## Electron affinity and band gap of films that contain tellurium

Below are the electron affinity and band gap of 7 films that contain tellurium. They were calculated with rSCAN. The program was GPAW. The structures used here were not relaxed with the same method. Their relaxation had been done with PBE.

| crystal | crystal structure | film | electron affinity (eV) | band gap (eV) |
|---|---|---|---|---|
| BeTe(11-20) | wurtzite | 14.0 Å | 3.08 | 2.487 |
| ZnTe(110) | zinc blende | 13.1 Å | 3.52 | 2.000 |
| ZnCd3Te2Se2(010) | Cm | 4.4 Å | 3.57 | 2.321 |
| GaCuTe2(11-20) | R-3m | 4.0 Å | 3.93 | 1.486 |
| Cd2TeS(11-20) | R3m | 6.7 Å | 4.04 | 1.805 |
| Ge2TeS(010) | Cm | 4.0 Å | 4.05 | 1.222 |
| Te5Se(100) | P2 | 5.8 Å | 4.86 | 0.735 |

Crystals with a larger electron affinity mostly have a smaller band gap. Compare ZnCd3Te2Se2(010) with ZnTe(110). The electron affinity is larger for ZnCd3Te2Se2(010) (3.57 eV against 3.52 eV). The band gap is larger for ZnCd3Te2Se2(010) (2.321 eV against 2.000 eV). This runs against the tendency. The largest electron affinity belongs to Te5Se(100). The smallest electron affinity belongs to BeTe(11-20).